Calculated minimum direct gaps for crystals that contain carbon

Below are minimum direct gaps of 10 crystals that contain carbon. They come from MS2 calculations run in GPAW 26.7.0. All structures come from an earlier relaxation with PBE. The mean atomic mass comes directly from the formula, not from the calculations.

| crystal | structure | mean atomic mass (u) | minimum direct gap (eV) |
|---|---|---|---|
| Li2CN2 | I4/mmm | 10.8 | 3.81 |
| SiSnC2 | I-42d | 42.7 | 1.47 |
| GeSiC2 | P-4m2 | 31.2 | 2.06 |
| GeSiC2 | I-42d | 31.2 | 1.75 |
| SiC | P3m1 | 20.0 | 3.19 |
| GeSiC2 | R3m | 31.2 | 2.27 |
| SiPbC2 | I-42d | 64.8 | 1.63 |
| SiPbC2 | P-4m2 | 64.8 | 1.08 |
| Si5SnC6 | Cm | 27.6 | 1.69 |
| SiSnC2 | P-4m2 | 42.7 | 2.18 |

As a tendency, a higher mean atomic mass goes with a smaller minimum direct gap. One exception involves SiSnC2 (P-4m2) and Si5SnC6. Of the two, SiSnC2 (P-4m2) has the higher mean atomic mass, 42.7 u to 27.6 u. Its minimum direct gap, at 2.18 eV, is larger than the 1.69 eV of Si5SnC6. The minimum direct gap ranges from 1.08 eV for SiPbC2 (P-4m2) to 3.81 eV for Li2CN2.